Table of volume per atom and formation energy for crystals with the zinc-blende structure

For 14 crystals with the zinc-blende structure, the volume per atom and formation energy were calculated with MACE-MPA-0 in MACE 0.3.16 and are given in the table.

```
crystal,volume per atom (Å³),formation energy (eV/atom)
BiP,34.02,0.3021
GaBi,32.47,0.0066
CrSb,30.24,0.5816
InAs,29.72,-0.2469
PdSb,27.00,-0.0713
GaAs,23.63,-0.3513
VSi,22.42,0.9671
PtGe,21.81,-0.2231
CrSi,20.32,1.0000
TiS,19.88,-0.9539
GdO,19.32,-2.8289
TaN,12.61,-0.8580
VN,10.39,-0.9200
BeO,7.03,-2.8921
```

The formation energy ranges from −2.8921 eV/atom for BeO to 1.0000 eV/atom for CrSi. Most crystals with a larger volume per atom also show a higher formation energy. Compared with CrSi, InAs goes against the tendency. Its volume per atom is larger (29.72 Å³ against 20.32 Å³), but its formation energy is lower (−0.2469 eV/atom against 1.0000 eV/atom). Another exception concerns GaBi and VSi. The volume per atom of GaBi is larger (32.47 Å³ against 22.42 Å³), but its formation energy is lower (0.0066 eV/atom against 0.9671 eV/atom for VSi).